**Change in volume per atom and distance to the site's neighbours across a set of point defects in crystals that contain oxygen**

Calculations with PET-OMat-S+D3(BJ) in UPET provide the change in volume per atom and distance to the site's neighbours of the 12 point defects in crystals that contain oxygen gathered in the table below.

```
crystal    crystal structure                                             defect  change in volume (%)  mean distance to neighbours (Å)
AlPO4                    I-4  12.5% Si, −1.5% biaxial strain in the (001) plane                  -0.6                           1.6298
ZrTiPb2O6               P4mm                         Al-doped, cell of 30 atoms                  -0.5                           1.8163
GaInO3                    Cm                         Al-doped, cell of 30 atoms                  -0.9                           1.8261
BaSrTi2O6               P4mm                                            8.33% N                   0.4                           1.9147
HfGe3O8                 Cmmm                                            12.5% N                   1.4                           1.9830
ZrHfO4                  C2/m                                           16.7% Sb                  -0.3                           2.0422
Zn2PHO5                  P-1                         Cu-doped, cell of 36 atoms                  -0.3                           2.0471
Sr2Ti3O8                C2/m                         In-doped, cell of 26 atoms                   3.5                           2.1953
Sc3InO6                   Cm                                           16.7% Zn                  -0.3                           2.1972
SrSc2O4                 Cmcm                         Lu-doped, cell of 42 atoms                   0.9                           2.2101
TiSnPb2O6                R3m                         In-doped, cell of 30 atoms                   0.0                           2.2980
SiGe3O8                 P2/m                                           6.25% Cl                   9.1                           2.3342
```

Of the crystals listed, SiGe3O8 with 6.25% Cl has the largest change in volume per atom, 9.1 %, and Al-doped GaInO3 the smallest, at -0.9 %. The change in volume per atom and the distance to the site's neighbours tend to go together: where the change in volume per atom is larger, the distance to the site's neighbours is mostly larger as well. The tendency does not hold everywhere. Compared with Sc3InO6 with 16.7% Zn, HfGe3O8 with 12.5% N has the larger change in volume per atom (1.4 % against -0.3 %) but a distance to the site's neighbours that is smaller, 1.9830 Å against 2.1972 Å.